The table below lists the maximum atomic spin moments of 12 crystals that contain manganese, which I calculated with WC in SIESTA 5.4.2. The crystal structures were relaxed beforehand with LDA. The column with the mean atomic mass comes from the formula alone.

| crystal | mean atomic mass (u) | max. spin moment of an atom (μB) |
|---|---|---|
| MnPd (CsCl type) | 80.68 | 3.89 |
| Mn4Hg3Pd (Im-3m) | 115.99 | 3.82 |
| MnHg (CsCl type) | 127.76 | 3.81 |
| Mn4Ni3Pd (Im-3m) | 62.78 | 3.44 |
| Mn4Zn3Pd (Im-3m) | 65.29 | 3.40 |
| MnAuSb (P4/nmm) | 124.56 | 3.13 |
| MnCoNi3Pt3 (P-4m2) | 109.40 | 3.06 |
| MnPt6O8 (Fm-3m) | 90.23 | 2.71 |
| Mn2Fe5Co3 (P4/mmm) | 56.59 | 2.68 |
| La2MnRuO6 (Fm-3m) | 52.98 | 2.53 |
| MnNi6O8 (Fm-3m) | 35.67 | 2.53 |
| La2TiMnO6 (Fm-3m) | 47.66 | 1.27 |

I find the largest maximum atomic spin moment for MnPd, 3.89 μB, and the smallest maximum atomic spin moment for La2TiMnO6, 1.27 μB. Sorting the table by maximum atomic spin moment puts most crystals in a similar order by mean atomic mass, so a larger maximum atomic spin moment usually means a higher mean atomic mass. One exception is MnPd: its maximum atomic spin moment is larger than that of MnAuSb (3.89 μB against 3.13 μB), yet its mean atomic mass is lower (80.68 u against 124.56 u). I split the table into the 4 crystals that contain oxygen and the remainder. The mean maximum atomic spin moment is 2.26 μB in the first group and 3.40 μB in the second.